### Crystals of space group C2/m that contain sulfur: lattice parameter c, bulk modulus and density

Below you will find 10 crystals of space group C2/m that contain sulfur, each with its lattice parameter c, bulk modulus and density as calculated in the unnamed code with r2SCAN.

| crystal | c (Å) | bulk modulus (GPa) | density (g/cm³) |
|---|---|---|---|
| Ti2NiS4 | 5.8729 | 98 | 4.187 |
| Al2NiS4 | 5.9535 | 87 | 3.438 |
| Cd5PbS6 | 6.7758 | 76 | 6.258 |
| Ca2Mg4TeS5 | 6.7620 | 66 | 3.091 |
| CdPbS2 | 6.9215 | 65 | 6.790 |
| CdPb5S6 | 7.2422 | 56 | 7.237 |
| Ca6Ge2SO | 7.0365 | 50 | 2.955 |
| GeSnSeS3 | 7.3913 | 49 | 4.497 |
| Ca2Mg4Te5S | 7.3117 | 48 | 4.378 |
| Ca2Mg4Te3S3 | 7.3209 | 46 | 3.723 |

As a rough guide, the crystals whose bulk modulus is higher are mostly the ones whose lattice parameter c is smaller. Compare Cd5PbS6 with Ca2Mg4TeS5: the bulk modulus is 76 GPa for Cd5PbS6 and 66 GPa for Ca2Mg4TeS5, so Cd5PbS6 has the higher bulk modulus. Even so, its lattice parameter c of 6.7758 Å is larger than the 6.7620 Å of Ca2Mg4TeS5.